### Crystals that contain silicon and their band gap, volume per atom, transverse speed of sound and elastic constant C33

We calculated the band gap, volume per atom, transverse speed of sound and elastic constant C33 of 6 crystals that contain silicon with PW91 in VASP. The results are collected in the table below.

```
crystal   structure  band gap (eV)  volume per atom (Å³)  transverse speed of sound (km/s)  C33 (GPa)
SiSn2Pb       P-4m2            0.0                  33.8                              1.81      57.53
Si7Ge8Sn      P-4m2            0.3                  23.0                              3.55     121.59
SiGe5         P-3m1            0.0                  23.5                              3.14     133.35
Si6GeSn         R3m            0.2                  22.6                              3.95     156.24
HfSiC2        P-4m2            0.0                  13.2                              2.48     275.38
CrSi2        P6_222            0.4                  12.0                              5.52     401.49
```

Crystals with a larger band gap mostly have a higher transverse speed of sound as well. This is a tendency, not a strict rule. The tendency does not hold for Si7Ge8Sn and Si6GeSn. For Si7Ge8Sn, the band gap is 0.3 eV and the transverse speed of sound is 3.55 km/s. For Si6GeSn, they are 0.2 eV and 3.95 km/s. So Si7Ge8Sn has the larger band gap but the lower transverse speed of sound.